**Crystals of space group C2/m compared by formation energy and minimum direct gap**

Here we give calculated formation energy and minimum direct gap for 7 crystals of space group C2/m. All values come from r2SCAN runs in VASP 6.6.1.

```
crystal    formation energy (eV/atom)  minimum direct gap (eV)
Pb10SeS9                       −0.676                      0.7
Pb5SeS4                        −0.675                      0.7
CdSbS2Br                       −0.677                      1.9
TiSi3O8                        −2.965                      2.2
Ba2BiSbO6                      −2.294                      3.3
Na2HfZnO4                      −2.568                      4.0
Ba2LaTaO6                      −3.426                      4.2
```

Across the table, minimum direct gap and formation energy mostly move in opposite directions, a larger minimum direct gap usually meaning a lower formation energy. Compare Ba2BiSbO6 and TiSi3O8: Ba2BiSbO6 has the larger minimum direct gap, 3.3 eV against 2.2 eV, yet its formation energy of −2.294 eV/atom is higher than the −2.965 eV/atom found for TiSi3O8. The highest formation energy in the table belongs to Pb5SeS4 (−0.675 eV/atom), the lowest to Ba2LaTaO6 (−3.426 eV/atom).